### A table of maximum gap near the Fermi level and outward shift of the neighbours for point defects in crystals that contain thorium

We calculated the maximum gap near the Fermi level and outward shift of the neighbours of 14 point defects in crystals that contain thorium with PBEsol, using the unnamed code. The results are shown in the table below.

```json
[
  {"crystal": "ThSeO", "crystal structure": "P4/nmm", "defect": "O vacancy, cell of 23 atoms", "max. gap near the Fermi level (eV)": 0.398, "mean outward shift of neighbours (Å)": 0.05},
  {"crystal": "ThRbCuS3", "crystal structure": "Cmcm", "defect": "Cu vacancy, cell of 35 atoms", "max. gap near the Fermi level (eV)": 2.104, "mean outward shift of neighbours (Å)": 0.21},
  {"crystal": "Th2SeN2", "crystal structure": "I4/mmm", "defect": "Se vacancy, cell of 24 atoms", "max. gap near the Fermi level (eV)": 1.196, "mean outward shift of neighbours (Å)": -0.01},
  {"crystal": "ThTi2O6", "crystal structure": "C2/c", "defect": "Th-on-Ti antisite, cell of 36 atoms", "max. gap near the Fermi level (eV)": 2.918, "mean outward shift of neighbours (Å)": 0.20},
  {"crystal": "ThCl4", "crystal structure": "I4_1/amd", "defect": "Cl vacancy, cell of 29 atoms", "max. gap near the Fermi level (eV)": 3.704, "mean outward shift of neighbours (Å)": -0.29},
  {"crystal": "ThCs2Cl6", "crystal structure": "P-3m1", "defect": "Cl vacancy, cell of 26 atoms", "max. gap near the Fermi level (eV)": 4.330, "mean outward shift of neighbours (Å)": 0.10},
  {"crystal": "ThHf2O6", "crystal structure": "P-31m", "defect": "O vacancy, cell of 26 atoms", "max. gap near the Fermi level (eV)": 2.885, "mean outward shift of neighbours (Å)": 0.02},
  {"crystal": "ThNa2F6", "crystal structure": "P-62m", "defect": "Na vacancy, cell of 26 atoms", "max. gap near the Fermi level (eV)": 6.694, "mean outward shift of neighbours (Å)": -0.05},
  {"crystal": "ThO2", "crystal structure": "Pnma", "defect": "O vacancy (3-fold site), cell of 23 atoms", "max. gap near the Fermi level (eV)": 2.790, "mean outward shift of neighbours (Å)": 0.06},
  {"crystal": "Th2SiGeO8", "crystal structure": "I-4m2", "defect": "Si vacancy, cell of 47 atoms", "max. gap near the Fermi level (eV)": 3.760, "mean outward shift of neighbours (Å)": 0.10},
  {"crystal": "ThSO", "crystal structure": "P4/nmm", "defect": "O vacancy, cell of 23 atoms", "max. gap near the Fermi level (eV)": 0.690, "mean outward shift of neighbours (Å)": 0.06},
  {"crystal": "ThHfSi2O8", "crystal structure": "I-4m2", "defect": "Si vacancy (site 1 of 2), cell of 35 atoms", "max. gap near the Fermi level (eV)": 2.921, "mean outward shift of neighbours (Å)": -0.25},
  {"crystal": "ThSiO4", "crystal structure": "I4_1/amd", "defect": "O vacancy, cell of 35 atoms", "max. gap near the Fermi level (eV)": 2.851, "mean outward shift of neighbours (Å)": -0.19},
  {"crystal": "Th2CeO6", "crystal structure": "Immm", "defect": "Th vacancy, cell of 35 atoms", "max. gap near the Fermi level (eV)": 1.669, "mean outward shift of neighbours (Å)": 0.15}
]
```

Of all the crystals in the table, the Na vacancy in ThNa2F6 has the largest maximum gap near the Fermi level, at 6.694 eV, and the O vacancy in ThSeO has the smallest maximum gap near the Fermi level, at 0.398 eV. Sorting the crystals by maximum gap near the Fermi level does not bring any order into the outward shift of the neighbours. In this table, the two properties are not clearly related. Looking only at the maximum gap near the Fermi level, we could hardly tell the O vacancy in ThHf2O6 (2.885 eV) from the O vacancy in ThSiO4 (2.851 eV). Their outward shift of the neighbours, however, is clearly different, with 0.02 Å for the O vacancy in ThHf2O6 and -0.19 Å for the O vacancy in ThSiO4.